### Distance to the site's neighbours, change in volume per atom and substitution energy of sulfur-doped crystals: calculated values

Listed below are 11 sulfur-doped crystals with their distance to the site's neighbours, change in volume per atom and substitution energy. These are calculated values, obtained with PET-OMat-S in UPET 0.3.1.

| crystal | crystal structure | defect | mean distance to neighbours (Å) | change in volume (%) | substitution energy (eV) |
|---|---|---|---|---|---|
| InTe | rock salt | S-doped, cell of 32 atoms | 2.978 | -1.60 | 0.030 |
| KCdSb | P4/nmm | S-doped, cell of 24 atoms | 2.926 | -0.90 | -0.570 |
| CdSiAs2 | I-42d | S-doped, cell of 32 atoms | 2.579 | -0.18 | -0.094 |
| Al3InAs2P2 | Pm | S-doped, +2.4% biaxial strain in the (001) plane, cell of 32 atoms | 2.576 | -0.07 | -0.172 |
| Ga7Sb6As | R3m | S-doped, cell of 42 atoms | 2.560 | -0.84 | -0.310 |
| CdGeAsP | R3m | S-doped, cell of 28 atoms | 2.523 | -0.59 | -1.244 |
| Hf2Ta2NbC5 | C2/m | S-doped, cell of 30 atoms | 2.480 | 2.96 | 0.581 |
| SiGe | R3m | S-doped, cell of 30 atoms | 2.475 | 0.00 | 1.299 |
| ZrTi2CN2 | I4mm | S-doped, cell of 30 atoms | 2.408 | 3.85 | 2.909 |
| Ge3N4 | Fd-3m | S-doped, cell of 28 atoms | 2.288 | 4.53 | 1.620 |
| Al2GaN3 | Cmc2_1 | S-doped, cell of 36 atoms | 2.244 | 3.13 | 2.051 |

The substitution energy is highest for S-doped ZrTi2CN2 and lowest for S-doped CdGeAsP, at 2.909 eV and -1.244 eV. There is a general tendency for the change in volume per atom to be larger where the substitution energy is higher. This does not hold for S-doped InTe and S-doped CdGeAsP. The substitution energy of S-doped InTe is higher, at 0.030 eV against -1.244 eV, but its change in volume per atom is smaller, at -1.60 % against -0.59 %. The mean substitution energy is 2.193 eV for the 3 crystals that contain nitrogen, against -0.060 eV for the rest.

For clarity, the defects carry no charge, and the energies assume that atoms are exchanged with the pure elements.